A table of elastic constant C33, elastic constant C11, elastic constant C13 and minimum optical phonon frequency for crystals that contain molybdenum

The table gives calculated elastic constant C33, elastic constant C11, elastic constant C13 and minimum optical phonon frequency for 8 crystals that contain molybdenum. The calculations were done in SevenNet at the SevenNet-0 level.

| crystal | C33 (GPa) | C11 (GPa) | C13 (GPa) | min. optical phonon at Γ (cm⁻¹) |
|---|---|---|---|---|
| CoCuMo2 (P4/mmm) | 449.52 | 311.9 | 302.83 | 111.11 |
| NbMo2CN2 (P3m1) | 647.35 | 432.3 | 184.75 | 91.53 |
| VMo2N3 (P-6m2) | 729.76 | 431.6 | 172.78 | 80.44 |
| Zr3MoN4 (P-6m2) | 432.70 | 321.2 | 188.10 | 79.66 |
| TaAl5CuMo (P4/mmm) | 239.44 | 150.7 | 117.90 | 77.41 |
| Ta2Mo3 (I4/mmm) | 285.02 | 294.6 | 200.16 | 76.47 |
| Hf2MoN3 (P-3m1) | 360.45 | 306.3 | 240.37 | 63.66 |
| ZrMoN2 (P4/nmm) | 338.62 | 367.6 | 155.53 | 51.78 |

Crystals with a higher minimum optical phonon frequency mostly also have a higher elastic constant C33. CoCuMo2 and VMo2N3 depart from this pattern. The minimum optical phonon frequency is higher for CoCuMo2 (111.11 cm⁻¹) than for VMo2N3 (80.44 cm⁻¹), yet the elastic constant C33 of CoCuMo2, at 449.52 GPa, is lower than the 729.76 GPa found for VMo2N3. TaAl5CuMo compared with Hf2MoN3 does not follow the tendency either. With 77.41 cm⁻¹ against 63.66 cm⁻¹, TaAl5CuMo has the higher minimum optical phonon frequency, yet TaAl5CuMo has an elastic constant C33 of 239.44 GPa, which is lower than the 360.45 GPa we got for Hf2MoN3. VMo2N3 and Zr3MoN4 have nearly the same minimum optical phonon frequency (80.44 cm⁻¹ and 79.66 cm⁻¹), but their elastic constants C33 are clearly different (729.76 GPa and 432.70 GPa).